# Computed density, minimum direct gap and mean nearest-neighbour distance for crystals that contain sulfur

For 10 crystals that contain sulfur, the density, minimum direct gap and mean nearest-neighbour distance come from calculations with PBE in ABINIT 10.8.3. The table collects them.

```
crystal,density (g/cm³),minimum direct gap (eV),mean nearest-neighbour distance (Å)
LiHS (Pcca),1.383,3.5,1.7352
InPS4 (I-4),2.895,2.4,2.1414
KNbSO2 (P4mm),3.431,1.7,2.2066
TiPbSO2 (P4/mmm),6.749,0.3,2.2497
ZnGa2S4 (I-4),3.650,2.2,2.3182
NbCu3S4 (P-43m),4.027,2.1,2.3409
ScCuS2 (P3m1),3.904,1.5,2.3586
Mg3ZnS4 (Cm),2.471,2.8,2.4133
NaLiS2 (P6_3/mmc),1.948,0.9,2.4523
Zn2CdTeS2 (P3m1),4.773,0.2,2.4686
```

As a tendency, the density is lower in crystals whose minimum direct gap is larger. ZnGa2S4 and NaLiS2 break the tendency. With 2.2 eV, ZnGa2S4 has a larger minimum direct gap than NaLiS2, which has 0.9 eV. Yet the density of ZnGa2S4, 3.650 g/cm³, is higher than that of NaLiS2, 1.948 g/cm³. LiHS has the largest minimum direct gap in the table, 3.5 eV. Zn2CdTeS2 has the smallest, 0.2 eV.

With PBE, volumes tend to be slightly too large. This makes the densities slightly too low.